The values below were calculated, not measured. They cover surface energy, work function and mean nearest-neighbour distance for 10 films with (100) faces and were obtained with PBE in Quantum ESPRESSO.

```
crystal          crystal structure    film  surface energy (J/m²)  work function (eV)  mean nearest-neighbour distance (Å)
WO2(100)                    rutile  12.5 Å                    1.5               5.909                               1.9505
Mg2SiSnN4(100)                 I-4  11.8 Å                    2.8               5.325                               1.8783
Fe5Ni(100)                    Cmmm   8.1 Å                    2.2               4.725                               2.4368
NiPdSi2(100)                Pmn2_1   3.4 Å                    1.4               4.711                               2.2370
HfSiSe(100)                 P4/nmm   5.3 Å                    1.8               4.657                               2.6286
Ti2CoNiSi2(100)             Pmn2_1   5.5 Å                    2.5               4.475                               2.3770
ZrTe(100)                     Pnma   3.7 Å                    1.2               4.343                               2.8978
TaWSi4(100)                   Cmmm   9.2 Å                    2.2               4.247                               2.5921
TiAl4Mo(100)                  P2/m  12.2 Å                    1.6               4.144                               2.6715
Ti2SiGe(100)                  C2/m   4.4 Å                    0.9               3.633                               2.6343
```

Where the mean nearest-neighbour distance was larger, the work function was mostly smaller. ZrTe(100) and Ti2SiGe(100) did not fit the tendency. ZrTe(100) had the larger mean nearest-neighbour distance, 2.8978 Å against 2.6343 Å, and still the larger work function, 4.343 eV against 3.633 eV. The work function ranged from 3.633 eV for Ti2SiGe(100) to 5.909 eV for WO2(100). The mean nearest-neighbour distance was almost equal for HfSiSe(100) and Ti2SiGe(100), at 2.6286 Å and 2.6343 Å, while the work function differed clearly, at 4.657 eV and 3.633 eV. Of the crystals listed, 3 contain titanium. Their mean work function was 4.084 eV, that of the others 4.845 eV.